## Crystals of space group P6/mmm: calculated bulk modulus, Debye temperature, elastic constant C33 and elastic constant C13

The bulk modulus, Debye temperature, elastic constant C33 and elastic constant C13 of 12 crystals of space group P6/mmm were determined by PBE calculations in the unnamed code and are presented below.

| crystal | bulk modulus (GPa) | elastic Debye temperature (K) | C33 (GPa) | C13 (GPa) |
|---|---|---|---|---|
| CaPd5 | 116 | 306 | 222.47 | 79.9 |
| CaNi5 | 126 | 433 | 263.59 | 82.3 |
| ZrBe5 | 127 | 841 | 269.32 | 53.2 |
| ZrHfBe10 | 129 | 742 | 276.77 | 50.9 |
| HfBe5 | 131 | 675 | 284.35 | 48.8 |
| MgB2 | 148 | 1025 | 257.07 | 39.4 |
| CdCo6Ge6 | 156 | 387 | 369.58 | 82.1 |
| MoO3 | 161 | 678 | 494.47 | 32.9 |
| WO3 | 177 | 565 | 561.08 | 31.4 |
| LaLuRh6B4 | 206 | 452 | 311.34 | 140.4 |
| HfB2 | 249 | 709 | 448.34 | 119.8 |
| Zr3NbB8 | 250 | 904 | 415.92 | 141.8 |

Of all entries, Zr3NbB8 shows the highest bulk modulus, 250 GPa, whereas the bulk modulus of CaPd5, 116 GPa, is the lowest. The bulk modulus generally follows the elastic constant C33, being higher in crystals whose elastic constant C33 is higher. One departure from the trend concerns WO3 and Zr3NbB8: the elastic constant C33 of WO3 is higher (561.08 GPa versus 415.92 GPa), yet its bulk modulus (177 GPa) is lower than that of Zr3NbB8 (250 GPa). The mean bulk modulus is 213 GPa for the 4 crystals that contain boron and 140 GPa for all others.